Calculations with Stillinger-Weber in LAMMPS 22 Jul 2025 supplied the density and lattice parameter a shown for the 14 crystals of space group P31m in this table. The mean atomic mass in the table is not a calculated result but follows directly from the chemical formula.

| crystal | density (g/cm³) | a (Å) | mean atomic mass (u) |
|---|---|---|---|
| Zn5CdS6 | 4.251 | 6.72 | 53 |
| ZnCd5S6 | 4.738 | 7.06 | 68 |
| Zn6Te3SeS2 | 5.140 | 7.13 | 77 |
| Zn6Te3Se2S | 5.305 | 7.16 | 80 |
| Zn2Cd2TeSe2S | 5.420 | 7.23 | 84 |
| Zn5CdTe3Se3 | 5.556 | 7.27 | 88 |
| Cd6Te3SeS2 | 5.600 | 7.56 | 100 |
| Cd6Se5S | 5.605 | 7.37 | 92 |
| Cd3Te2S | 5.636 | 7.66 | 104 |
| ZnCd5Te6 | 5.844 | 7.86 | 116 |
| Cd3Te2Se | 5.849 | 7.75 | 112 |
| Zn3Hg3TeSe5 | 6.952 | 7.27 | 110 |
| Zn3Hg3Te5Se | 7.043 | 7.57 | 126 |
| Hg6Te3SeS2 | 8.078 | 7.56 | 144 |

Of the crystals in the table, ZnCd5Te6 has the largest lattice parameter a, at 7.86 Å, and Zn5CdS6 has the smallest, at 6.72 Å. As a rule, though with exceptions, a crystal whose mean atomic mass is higher also has a larger lattice parameter a. Compare Hg6Te3SeS2 with Cd3Te2Se. The former has the higher mean atomic mass, 144 u against 112 u, but its lattice parameter a is smaller, 7.56 Å against 7.75 Å. The same pattern is broken again by Zn3Hg3TeSe5 and Cd6Te3SeS2. Here Zn3Hg3TeSe5 shows the higher mean atomic mass (110 u, while Cd6Te3SeS2 has 100 u), and still the lattice parameter a of Zn3Hg3TeSe5, 7.27 Å, is smaller than the 7.56 Å of Cd6Te3SeS2. The 11 crystals that contain tellurium have a mean lattice parameter a of 7.46 Å, while the remaining ones average 7.05 Å.